Calculations with VASP 6.6.1 at the rev-vdW-DF2 level have now been completed for 17 crystals that contain phosphorus, and the table gives their formation energy and mean nearest-neighbour distance. Unlike the other columns, the mean atomic mass comes from the formula and not from the calculations.

```
crystal,structure,mean atomic mass (u),formation energy (eV/atom),mean nearest-neighbour distance (Å)
ScInPCl,P4mm,56.55,-0.861,2.753
Ta2AsP,Imm2,116.95,-0.741,2.553
Ta2P3,P-6m2,90.96,-0.661,2.371
CaGaCuP2,I-4m2,47.06,-0.513,2.584
Mo3AsP2,P-62c,70.79,-0.510,2.473
CrCuP2S6,C2,36.98,-0.440,2.132
NbPI,P-6m2,83.59,-0.314,2.650
Ga2PBr,P3m1,62.58,-0.277,2.564
Co2AsPSe6,Cm,69.76,-0.211,2.332
Co2PCl,R3m,46.07,-0.181,2.203
Ga4Sb3P,P-43m,84.39,-0.150,2.526
CdPTe3,R-3,105.24,-0.055,2.546
CoNiPI,P3m1,68.88,-0.046,2.233
SiPbP2,R3m,74.31,0.071,2.356
Ga2InB3P6,P3m1,39.38,0.170,2.197
AlIn2B3P6,P-6,39.57,0.212,2.010
BeSiP2,P-6m2,24.76,0.385,2.182
```

At 0.385 eV/atom, the formation energy of BeSiP2 is the highest in the set, while ScInPCl comes lowest with -0.861 eV/atom. Looking across the table, formation energy tends to fall as mean nearest-neighbour distance rises, although the trend is not strict. For CdPTe3 and CrCuP2S6, things go the other way: CdPTe3 leads in mean nearest-neighbour distance with 2.546 Å against 2.132 Å, but its formation energy is higher, at -0.055 eV/atom compared with -0.440 eV/atom. In the comparison of Ga2PBr with Ta2P3, we found a further exception. Here Ga2PBr has the larger mean nearest-neighbour distance (2.564 Å versus 2.371 Å for Ta2P3), and still its formation energy is higher (-0.277 eV/atom versus -0.661 eV/atom). The mean nearest-neighbour distance of Ta2P3 (2.371 Å) is close to that of SiPbP2 (2.356 Å), but the formation energy is not: -0.661 eV/atom compared with 0.071 eV/atom.